Comparison of crystals of space group Pmmm by calculated density of states near the Fermi level and Fermi velocity

Calculations with PBE in FLEUR MaX-R8.1 were carried out for 16 crystals of space group Pmmm. The resulting density of states near the Fermi level and Fermi velocity are summarized in the table. Prior to these calculations, the structures were relaxed with PBEsol. No calculation is required for the mean atomic mass, which is determined by the formula.

| crystal | mean atomic mass (u) | DOS within 0.2 eV of the Fermi level (states/eV per atom) | mean Fermi velocity (×10⁵ m/s) |
|---|---|---|---|
| Ti2AlGa | 48 | 0.81 | 3.294 |
| V2SiGe | 51 | 0.70 | 4.079 |
| MnFeCoNi | 57 | 1.34 | 2.606 |
| FeCo3 | 58 | 0.95 | 3.169 |
| NbAlCoNi | 59 | 0.78 | 3.407 |
| Co3Pd | 71 | 1.01 | 2.960 |
| Cu3Pd | 74 | 0.31 | 7.777 |
| TiCoRuMo | 76 | 1.24 | 3.691 |
| NbCoNiRu | 78 | 0.85 | 3.141 |
| Mn2FePt | 90 | 1.41 | 2.526 |
| TiCoPtRu | 101 | 0.96 | 3.498 |
| HfTaSi2 | 104 | 0.50 | 5.985 |
| AlFeRe2 | 114 | 0.77 | 3.585 |
| TaNbMo2 | 116 | 0.64 | 6.916 |
| CoNiW2 | 121 | 0.68 | 3.883 |
| FeNiPt2 | 126 | 1.05 | 3.184 |

Values of the density of states near the Fermi level range from 0.31 states/eV per atom for Cu3Pd to 1.41 states/eV per atom for Mn2FePt. Across the table, a higher Fermi velocity mostly coincides with a lower density of states near the Fermi level. One deviation is seen for TiCoRuMo compared with NbCoNiRu: the Fermi velocity is higher for TiCoRuMo (3.691 ×10⁵ m/s) than for NbCoNiRu (3.141 ×10⁵ m/s), whereas the density of states near the Fermi level of TiCoRuMo (1.24 states/eV per atom) is higher than that of NbCoNiRu (0.85 states/eV per atom).